Crystals that contain silver: calculated Debye temperature and mean nearest-neighbour distance

Here are the Debye temperature and mean nearest-neighbour distance I got for 15 crystals that contain silver. All values were calculated in UPET 0.3.1 with PET-MAD-S 1.6+D3(BJ).

| crystal | structure | elastic Debye temperature (K) | mean nearest-neighbour distance (Å) |
|---|---|---|---|
| AgC2N3 | Cmcm | 229 | 1.336 |
| LiAgH2 | Pmn2_1 | 266 | 1.852 |
| TaAgO3 | Fd-3m | 386 | 2.102 |
| AgNbO3 | Fd-3m | 394 | 2.104 |
| AlGaAg2S4 | I-4 | 257 | 2.329 |
| AgBiF4 | R-3m | 257 | 2.345 |
| NbAg3S4 | P-43m | 198 | 2.407 |
| Ga2CuAgSe4 | I-4 | 227 | 2.438 |
| AlCd2AgSe4 | I-42m | 196 | 2.482 |
| Ga2CuAgTe3Se | Pc | 195 | 2.505 |
| CuAg3Br4 | P-43m | 80 | 2.525 |
| ScAg2AsS4 | P2/m | 265 | 2.625 |
| CdAg2SiTe4 | I-42m | 166 | 2.630 |
| AlCd2AgTe4 | I-42m | 164 | 2.689 |
| GaInAg2Te4 | I-4 | 159 | 2.689 |

There was a general tendency for a larger mean nearest-neighbour distance to go with a lower Debye temperature. This did not hold for ScAg2AsS4 compared with NbAg3S4. With a larger mean nearest-neighbour distance of 2.625 Å against 2.407 Å, ScAg2AsS4 still had a higher Debye temperature, 265 K against 198 K. I found a further exception in AgNbO3 compared with AgC2N3. The mean nearest-neighbour distance of AgNbO3 was larger (2.104 Å vs. 1.336 Å), but the Debye temperature of AgNbO3 was higher (394 K vs. 229 K). The 4 crystals that contain tellurium had a mean Debye temperature of 171 K, against 250 K for the rest. The Debye temperature ranged from 80 K for CuAg3Br4 up to 394 K for AgNbO3.